This section collects the minimum optical phonon frequency, maximum zone-centre phonon frequency without LO shift and formation energy of 12 crystals of three elements. Every value was obtained from LDA calculations carried out in VASP 6.6.1.

| crystal | structure | min. optical phonon at Γ (cm⁻¹) | max. phonon at Γ, no LO shift (cm⁻¹) | formation energy (eV/atom) |
|---|---|---|---|---|
| LiBrF | I4/mmm | −233.19 | 499.02 | −1.933 |
| SiPbS4 | P-4m2 | 26.07 | 552.41 | −0.256 |
| Li2BiCl5 | I4/m | −89.40 | 505.54 | −1.523 |
| CuAuSb2 | Cmmm | −31.66 | 167.57 | 0.328 |
| ZrHfO4 | Cmmm | 110.60 | 801.79 | −3.868 |
| LiBeAs | P4/nmm | 114.96 | 571.62 | −0.516 |
| Sc2BN3 | P-3m1 | −515.33 | 753.72 | −1.139 |
| NiAgIr2 | P4/mmm | 115.73 | 245.63 | 0.405 |
| Mg3SiTe | Pmmm | −151.88 | 511.09 | −0.168 |
| SiGeS4 | P-4m2 | 45.05 | 613.92 | −0.528 |
| Al2SbAs | R3m | 56.67 | 360.98 | −0.262 |
| Hg3TeS2 | P3m1 | 15.80 | 277.99 | −0.174 |

The maximum zone-centre phonon frequency without LO shift ranges from 167.57 cm⁻¹ for CuAuSb2 to 801.79 cm⁻¹ for ZrHfO4. On the whole, the formation energy runs against the maximum zone-centre phonon frequency without LO shift, with crystals of higher maximum zone-centre phonon frequency without LO shift mostly showing a lower formation energy. The trend does not hold for every pair. For LiBeAs the maximum zone-centre phonon frequency without LO shift is 571.62 cm⁻¹, higher than the 499.02 cm⁻¹ of LiBrF, but the formation energy of LiBeAs is −0.516 eV/atom, which is higher than the −1.933 eV/atom found for LiBrF. Mg3SiTe and Al2SbAs also go against the tendency. Although the maximum zone-centre phonon frequency without LO shift of Mg3SiTe is higher (511.09 cm⁻¹ compared with 360.98 cm⁻¹ for Al2SbAs), its formation energy of −0.168 eV/atom is higher than the −0.262 eV/atom found for Al2SbAs. Negative entries in the phonon frequencies listed here should be read as imaginary frequencies, and their presence means that the structure is not stable in the form considered.